The table below lists the mean nearest-neighbour distance and surface energy of 12 films that contain gallium, calculated with MACE-MPA-0 in MACE.

\begin{tabular}{lrrrr}
\hline
crystal & crystal structure & film & mean nearest-neighbour distance (Å) & surface energy (J/m²) \\
\hline
Ga2InSb2As(100) & I-4m2 & 5.5 Å & 2.82 & 0.160 \\
Zr2Ga(101) & I4/mcm & 10.5 Å & 2.80 & 1.631 \\
GaIn2Sb3(100) & I-4m2 & 6.9 Å & 2.75 & 0.407 \\
GaInSb2(11-20) & P3m1 & 8.9 Å & 2.71 & 0.345 \\
Al2GaSb3(010) & Imm2 & 19.8 Å & 2.67 & 0.529 \\
Ga3Pt2(0001) & P-3m1 & 5.2 Å & 2.60 & 0.834 \\
MgGaNi2(110) & Heusler & 8.3 Å & 2.52 & 1.199 \\
GaCuTeSe(010) & Cc & 12.5 Å & 2.46 & 0.310 \\
Ga6AsP5(100) & C2 & 5.9 Å & 2.35 & 0.751 \\
LiGaS2(11-20) & R3m & 5.4 Å & 2.30 & 0.264 \\
ScGaO3(001) & C2/m & 11.7 Å & 1.89 & 1.437 \\
GaCuO2(11-20) & P6\_3/mmc & 5.9 Å & 1.87 & 0.819 \\
\hline
\end{tabular}

Here the mean nearest-neighbour distance varies without clear regard to the surface energy.